**Shear modulus, band gap, bulk modulus and density for crystals of space group Cm**

Calculated values (r2SCAN+D3(BJ), the unnamed code) of the shear modulus, band gap, bulk modulus and density are tabulated for 15 crystals of space group Cm.

| crystal | shear modulus (GPa) | band gap (eV) | bulk modulus (GPa) | density (g/cm³) |
|---|---|---|---|---|
| AsPN2F4 | 6.71 | 4.82 | 16.43 | 3.1 |
| ScGa2N3 | 73.53 | 2.66 | 175.91 | 5.1 |
| Al4AsP3 | 50.09 | 1.78 | 89.05 | 2.7 |
| Ga4AsP3 | 55.95 | 1.76 | 86.57 | 4.5 |
| Ga4Se3S | 20.34 | 1.58 | 31.92 | 4.8 |
| Ga4Te3S | 17.33 | 0.91 | 26.12 | 5.1 |
| ZrHf2TeSeS4 | 21.88 | 0.87 | 31.23 | 5.8 |
| Hf3Se5S | 24.67 | 0.87 | 34.66 | 7.2 |
| In4AsP3 | 33.00 | 0.82 | 67.92 | 5.0 |
| ZrHf2Se5S | 24.46 | 0.80 | 34.57 | 6.5 |
| Zr3Se5S | 24.05 | 0.70 | 34.48 | 5.1 |
| Bi2TeSe2 | 16.14 | 0.47 | 30.40 | 7.4 |
| As3PTe6 | 20.27 | 0.23 | 28.64 | 6.1 |
| Ti3TeS5 | 23.61 | 0.19 | 40.24 | 3.9 |
| TiSn2TeSeS4 | 18.89 | 0.00 | 30.51 | 4.7 |

The shear modulus ranges from 6.71 GPa for AsPN2F4 to 73.53 GPa for ScGa2N3. A tendency is seen for the bulk modulus to be higher in crystals whose shear modulus is higher. Against the tendency, the bulk modulus of ZrHf2Se5S is lower than that of Ti3TeS5 (34.57 GPa against 40.24 GPa), although ZrHf2Se5S has the higher shear modulus (24.46 GPa against 23.61 GPa). Split by whether they contain gallium, the crystals give mean shear moduli of 41.79 GPa (4 crystals) and 23.98 GPa (the rest). Al4AsP3 50.09 GPa, Ga4AsP3 55.95 GPa, In4AsP3 33.00 GPa: one element moves down its group, and the shear modulus goes up at some steps and down at others.